## Surface energy and mean nearest-neighbour distance of films that contain nickel

I ran MACE-MPA-0 calculations in MACE for 17 films that contain nickel, and the table collects the resulting surface energy and mean nearest-neighbour distance.

```
crystal          crystal structure    film  surface energy (J/m²)  mean nearest-neighbour distance (Å)
Ni2PdPt(110)                  Pmmm   8.7 Å                  1.652                               2.5934
Ni3Sn(100)                    Pmmn   8.6 Å                  1.536                               2.5728
Ni3Sn4(001)                   C2/m   5.1 Å                  0.798                               2.5727
AlNiRu(001)                   Cmcm   7.5 Å                  2.051                               2.5176
TiNi2Pt2Mo(010)                 Cm   5.5 Å                  2.129                               2.5056
Zn4Ni3Ag(010)                 Cmmm   6.0 Å                  1.572                               2.5012
NiCu5(100)                    C2/m   7.5 Å                  1.575                               2.4816
NiMo2(101)                  I4/mcm   7.4 Å                  2.498                               2.4756
AlNi(110)                CsCl type  12.1 Å                  1.571                               2.4727
ZrNiSi2(100)                Pmn2_1   5.8 Å                  1.572                               2.4331
CoNiRu(11-20)                 P3m1   3.8 Å                  2.402                               2.4012
TiNiSi(100)                 P4/nmm   9.0 Å                  2.347                               2.3975
Fe4Ni(100)                    C2/m   5.8 Å                  2.665                               2.3843
NiRuSi2(001)                  P2_1   9.1 Å                  1.609                               2.3710
NiPtSiGe(100)               Pmn2_1   5.3 Å                  1.360                               2.3551
Ni2SiGe(001)                P2_1/m  17.0 Å                  1.305                               2.3167
MgNiO2(11-20)                 R-3m   9.0 Å                  1.921                               2.0561
```

For these crystals, knowing the mean nearest-neighbour distance does not help much in guessing the surface energy. Ni2PdPt(110) and Ni3Sn4(001) almost match in mean nearest-neighbour distance (2.5934 Å, 2.5727 Å), and still the surface energy separates them clearly (1.652 J/m², 0.798 J/m²).